Using PBE as implemented in GPAW, we computed the density of states near the Fermi level and work function of 11 films that contain gold. The table below summarizes these values. The crystal structures used here had been relaxed beforehand with a different method, PBEsol.

```
crystal         crystal structure                     film  DOS within 0.2 eV of the Fermi level (states/eV per atom)  work function (eV)
InAuSn(10-11)                R-3m                    8.0 Å                                                       0.34               4.040
CdAuSn2(10-10)              P-3m1                    7.8 Å                                                       0.37               4.122
Ag6Au(11-20)                  R-3                   11.4 Å                                                       0.28               4.210
MnAu2(001)                 I4/mmm                    4.3 Å                                                       0.37               4.463
Mn2AlAu(110)                 Pmmm                    6.7 Å                                                       0.86               4.535
AuSbTe2(11-20)                R3m                    6.2 Å                                                       0.49               4.537
Ag2Au(111)                      –   7 Å, Ag at the surface                                                       0.31               4.590
Ni2Au3(111)                     –  12 Å, Ni at the surface                                                       1.44               4.800
TiAuPt2(110)                    –   8 Å, Ti at the surface                                                       0.86               4.834
AuPdPt3(100)                    –   8 Å, Au at the surface                                                       1.39               5.279
AuO2(001)                I4_1/amd                   11.8 Å                                                       0.89               5.727
```

In general, the density of states near the Fermi level is higher where the work function is larger, although the trend is not strict. Compare Ag2Au(111) with CdAuSn2(10-10). The work function is larger for Ag2Au(111) (4.590 eV against 4.122 eV), but the density of states near the Fermi level of Ag2Au(111) is lower (0.31 states/eV per atom against 0.37 states/eV per atom). The density of states near the Fermi level ranges from 0.28 states/eV per atom for Ag6Au(11-20) up to 1.44 states/eV per atom for Ni2Au3(111).